# Properties of point defects in crystals that contain sulfur: distance to the site's neighbours, change in volume per atom and maximum gap near the Fermi level

Listed here are 15 point defects in crystals that contain sulfur together with their distance to the site's neighbours, change in volume per atom and maximum gap near the Fermi level. All values were obtained from PBEsol calculations carried out in VASP 6.6.1.

| crystal | crystal structure | defect | mean distance to neighbours (Å) | change in volume (%) | max. gap near the Fermi level (eV) |
|---|---|---|---|---|---|
| Mg4Te2SeS | Amm2 | N-doped, cell of 32 atoms | 2.033 | −3.74 | 1.4 |
| AgHgAsS3 | Cc | 16.7% Li | 2.498 | −2.75 | 1.1 |
| PtS | P4_2/mmc | N-doped, cell of 32 atoms | 2.108 | −2.56 | 0.4 |
| Sr2SnS4 | Ama2 | Ga-doped, cell of 28 atoms | 2.294 | −1.81 | 2.4 |
| CsKSI3Br3 | R3m | Rb-doped, cell of 36 atoms | 3.786 | −0.78 | 0.6 |
| CdS | wurtzite | P-doped, cell of 36 atoms | 2.483 | 0.01 | 0.9 |
| AlAgS2 | P3m1 | 12.5% P | 2.473 | 0.38 | 1.0 |
| SnS2 | Fd-3m | As-doped, cell of 24 atoms | 2.716 | 0.40 | 0.3 |
| Y4MgZnS8 | F-43m | 12.5% P | 2.336 | 0.71 | 0.3 |
| ZnS | zinc blende | Se-doped, cell of 32 atoms | 2.415 | 0.93 | 2.0 |
| Ag3PS4 | Pmn2_1 | Sb-doped, cell of 32 atoms | 2.535 | 0.93 | 0.5 |
| MgCdS2 | R3m | As-doped, cell of 28 atoms | 2.604 | 1.21 | 1.2 |
| Rb3InS3 | C2/m | Pb-doped, cell of 28 atoms | 2.645 | 1.89 | 1.0 |
| Li2NbAgS4 | P-42m | 25% Br | 2.804 | 2.94 | 1.6 |
| Zn2GaCuS4 | I-42m | 12.5% Br | 2.594 | 5.27 | 0.8 |

Within this set, the distance to the site's neighbours does not follow the maximum gap near the Fermi level in any recognizable way.